**Maximum zone-centre phonon frequency without LO shift, density and mean nearest-neighbour distance for a set of crystals of two elements**

For 8 crystals of two elements, we calculated maximum zone-centre phonon frequency without LO shift, density and mean nearest-neighbour distance with LAK, using VASP 6.6.1. The results are given in the following table.

| crystal | structure | max. phonon at Γ, no LO shift (cm⁻¹) | density (g/cm³) | mean nearest-neighbour distance (Å) |
|---|---|---|---|---|
| LaB6 | Pm-3m | 1262.87 | 4.67 | 1.8693 |
| SiO2 | rutile | 957.48 | 4.24 | 1.7606 |
| SiC | zinc blende | 796.90 | 3.20 | 1.8908 |
| AlAs | zinc blende | 362.74 | 3.59 | 2.4822 |
| NiSi2 | fluorite | 340.46 | 4.79 | 2.3467 |
| GaAs | wurtzite | 281.54 | 5.02 | 2.4943 |
| WMo | Cmmm | 234.57 | 14.31 | 2.7593 |
| BiTe | rock salt | 76.27 | 7.67 | 3.3145 |

- At the upper end of the density column stands WMo with 14.31 g/cm³. At the lower end stands SiC with 3.20 g/cm³.
- When the crystals are compared pairwise, the one with the higher maximum zone-centre phonon frequency without LO shift mostly has the lower density.
- Against this trend, LaB6 has a higher maximum zone-centre phonon frequency without LO shift than SiC (1262.87 cm⁻¹ versus 796.90 cm⁻¹), and still the density of LaB6 is higher: 4.67 g/cm³ against 3.20 g/cm³.